Density, density of states near the Fermi level and mean nearest-neighbour distance of crystals that contain antimony

To get a feel for how such data can be read, we start from a table of 12 crystals that contain antimony. Their density, density of states near the Fermi level and mean nearest-neighbour distance were calculated with PBE in Quantum ESPRESSO.

| crystal | structure | density (g/cm³) | DOS within 0.2 eV of the Fermi level (states/eV per atom) | mean nearest-neighbour distance (Å) |
|---|---|---|---|---|
| CuSbSe2 | P3m1 | 5.356 | 0.403 | 2.52 |
| InBSbN | R3m | 6.126 | 0.135 | 1.90 |
| TiGaSb | Fdd2 | 7.043 | 0.400 | 2.77 |
| Ga4SbAs2N | Pm | 5.431 | 0.102 | 2.26 |
| In4SbAs2N | Pm | 5.731 | 0.121 | 2.46 |
| La2MoSbSe2 | P-4m2 | 6.797 | 0.818 | 2.96 |
| LiAu2Sb2 | I4/mmm | 8.328 | 0.281 | 2.95 |
| La2InAgSb4 | P-4m2 | 7.281 | 0.427 | 3.17 |
| AlSb | I4_1/amd | 5.297 | 0.526 | 2.89 |
| PtSb | NiAs type | 12.282 | 0.477 | 2.79 |
| Al3SbAs2P2 | Fmm2 | 3.546 | 0.191 | 2.44 |
| BiSb | zinc blende | 6.059 | 0.492 | 3.09 |

As a rule of thumb for this table, a larger mean nearest-neighbour distance mostly comes with a higher density of states near the Fermi level, even if not every pair of crystals follows it. The comparison of La2InAgSb4 with AlSb goes against the trend. Although La2InAgSb4 has the larger mean nearest-neighbour distance of the two, 3.17 Å rather than 2.89 Å, its density of states near the Fermi level is lower: 0.427 states/eV per atom against 0.526 states/eV per atom.